## Mean nearest-neighbour distance, formation energy and net spin moment per atom for a set of crystals that contain titanium

The following 7 crystals that contain titanium are listed with their mean nearest-neighbour distance, formation energy and net spin moment per atom, as calculated with PBE+D3(BJ) in the program GPAW.

```
crystal,mean nearest-neighbour distance (Å),formation energy (eV/atom),net moment per atom (μB)
Ti2ReWS8 (P-6m2),2.407,-0.9857,0.0
TiReMo2S8 (P3m1),2.400,-0.9273,0.0
Ti3ReS8 (P-6m2),2.413,-1.0695,0.0
TiV3Se4S4 (P-6m2),2.423,-0.9139,0.2
TiVS4 (P-3m1),2.378,-1.1888,0.1
Ti2ReMoS8 (P3m1),2.405,-0.9930,0.0
TiReW2S8 (P3m1),2.403,-0.9002,0.0
```

There is no obvious connection here between the formation energy and the mean nearest-neighbour distance. The formation energy ranges from -1.1888 eV/atom for TiVS4 to -0.9002 eV/atom for TiReW2S8.